Calculated densities for crystals that contain hydrogen

For 6 crystals that contain hydrogen, the densities were calculated with LDA using SIESTA, and the table gives the results. The mean atomic mass comes from the chemical formula, not from the calculations.

| crystal | mean atomic mass (u) | density (g/cm³) |
|---|---|---|
| LiAg2H6 (P321) | 25 | 4.9 |
| SrHCl (P4/nmm) | 41 | 3.8 |
| Na2CaH2Cl2 (P4/mmm) | 23 | 1.8 |
| MgAgHBr2 (Pmmm) | 59 | 5.1 |
| BH3 (ReO3 type) | 3 | 1.0 |
| AgH (wurtzite) | 54 | 8.6 |

The density and the mean atomic mass mostly rise together across the table. The tendency fails for LiAg2H6 and SrHCl. Although LiAg2H6 has the higher density, 4.9 g/cm³ against 3.8 g/cm³, its mean atomic mass of 25 u is lower than the 41 u of SrHCl. Heavier atoms would raise the density of SrHCl, but they take up more room: 18.2 Å³ per atom for SrHCl, 8.5 Å³ for LiAg2H6. As density is mean atomic mass over volume per atom, the volume wins and SrHCl is less dense. Averaged over the 3 crystals that contain silver, the density is 6.2 g/cm³, against 2.2 g/cm³ for the rest.